Below are elastic constant C12, Debye temperature, band gap and mean nearest-neighbour distance of 10 crystals that contain antimony, calculated with PBE using VASP 6.6.1.

\begin{tabular}{lrrrrr}
\hline
crystal & structure & C12 (GPa) & elastic Debye temperature (K) & band gap (eV) & mean nearest-neighbour distance (Å) \\
\hline
KSbO3 & R-3 & 75 & 357.83 & 2.633 & 2.146 \\
Ba2LaSbO6 & Fm-3m & 63 & 378.28 & 3.834 & 2.267 \\
PtSb2 & Pa-3 & 54 & 266.44 & 0.000 & 2.713 \\
Al4Sb2AsP & R3m & 35 & 341.01 & 0.400 & 2.516 \\
AlGa3InSb5 & R3m & 27 & 233.92 & 0.000 & 2.708 \\
Al2GaSbAs2 & I-4m2 & 21 & 321.61 & 0.741 & 2.534 \\
BaMg2Sb2 & P-3m1 & 21 & 243.29 & 0.844 & 3.046 \\
YSb & rock salt & 18 & 259.16 & 0.000 & 3.102 \\
K3Sb & P6\_3/mmc & 10 & 156.31 & 0.384 & 3.568 \\
K2Ca2SbAs & P4mm & 4 & 194.48 & 1.394 & 3.177 \\
\hline
\end{tabular}

Crystals with a larger mean nearest-neighbour distance mostly have a lower elastic constant C12. Compare PtSb2 and Al2GaSbAs2: the mean nearest-neighbour distance of PtSb2 is larger (2.713 Å against 2.534 Å), while its elastic constant C12 is higher (54 GPa against 21 GPa). The elastic constant C12 ranges from 4 GPa for K2Ca2SbAs to 75 GPa for KSbO3.

These results say nothing about whether each crystal can be synthesised, and a few of them exist only on paper.